Point defects in crystals that contain caesium: gap between filled and empty levels and maximum atomic spin moment

What follows are calculated gap between filled and empty levels and maximum atomic spin moment for 6 point defects in crystals that contain caesium. I did the calculations in CP2K 2026.2 at the LDA level. The crystal structures I started from were relaxed with r2SCAN.

```
crystal	crystal structure	defect	gap between filled and empty levels (eV)	max. spin moment of an atom (μB)
Cs2MnTe2	Ibam	H interstitial, cell of 31 atoms	1.282	4.5
CsFeS2	Immm	O interstitial, cell of 33 atoms	0.444	3.1
Cs3BrCl2	P-3m1	O-doped, cell of 24 atoms	0.205	1.0
Cs2ZrI3Br3	R3m	Zr vacancy, cell of 35 atoms	0.199	1.0
CsAg2Br3	Cmcm	S-doped, cell of 24 atoms	0.067	0.4
CsLaS2	R-3m	P-doped, cell of 28 atoms	0.000	0.7
```

There is a loose tendency for crystals with a larger maximum atomic spin moment to have a larger gap between filled and empty levels too. P-doped CsLaS2 and S-doped CsAg2Br3 don't fit the trend. Although P-doped CsLaS2 has the larger maximum atomic spin moment (0.7 μB versus 0.4 μB), its gap between filled and empty levels is smaller: 0.000 eV against 0.067 eV. The spread in maximum atomic spin moment is set by the H interstitial in Cs2MnTe2, at 4.5 μB, and S-doped CsAg2Br3, at 0.4 μB. I averaged the maximum atomic spin moment separately: 0.8 μB for the 3 crystals that contain bromine, and 2.8 μB for the rest.